## Volume per atom and formation energy for a set of crystals that contain selenium

Listed below are the volume per atom and formation energy of 20 crystals that contain selenium, as calculated in ABINIT with PBE+D3(BJ).

```
crystal	structure	volume per atom (Å³)	formation energy (eV/atom)
Al4SeS3	P-3m1	22.203	-0.86
Al2SeS	P-6m2	22.947	-0.78
Ga2SeS	P-3m1	23.052	-0.64
Ga3InSe2S2	P3m1	24.200	-0.60
Al4TeSeS2	P3m1	24.252	-0.64
InSe	rock salt	24.860	-0.46
Ga4Te2SeS	Cm	26.466	-0.45
Ga4Te2SeS	P3m1	26.515	-0.43
Al4Te2SeS	P3m1	26.563	-0.48
Al2Ga2Te2SeS	P3m1	26.600	-0.43
Al4Te2SeS	Cm	26.678	-0.51
GaInSe2	P-6m2	26.904	-0.50
SiSe2	Ibam	26.913	-0.39
SnSeS	I2_12_12_1	28.296	-0.35
In4Se3S	P3m1	28.716	-0.50
In4TeSeS2	P3m1	29.051	-0.46
Bi2TeSe2	R-3m	29.878	-0.32
In4TeSe2S	P3m1	29.960	-0.43
Sb4Te5Se	R-3m	30.523	-0.16
BiSbTe2Se	R3m	30.725	-0.25
```

The highest formation energy in the table belongs to Sb4Te5Se, at -0.16 eV/atom, while the lowest is that of Al4SeS3, at -0.86 eV/atom. Crystals with a larger volume per atom tend to have a higher formation energy as well, although the relation is not strict. The tendency does not hold for In4Se3S and Ga4Te2SeS (P3m1). The volume per atom is 28.716 Å³ for In4Se3S and 26.515 Å³ for Ga4Te2SeS (P3m1), but the formation energy of In4Se3S, -0.50 eV/atom, is lower than the -0.43 eV/atom of Ga4Te2SeS (P3m1). Among the 14 crystals that contain sulfur, the formation energy averages -0.54 eV/atom, whereas the remaining crystals average -0.35 eV/atom.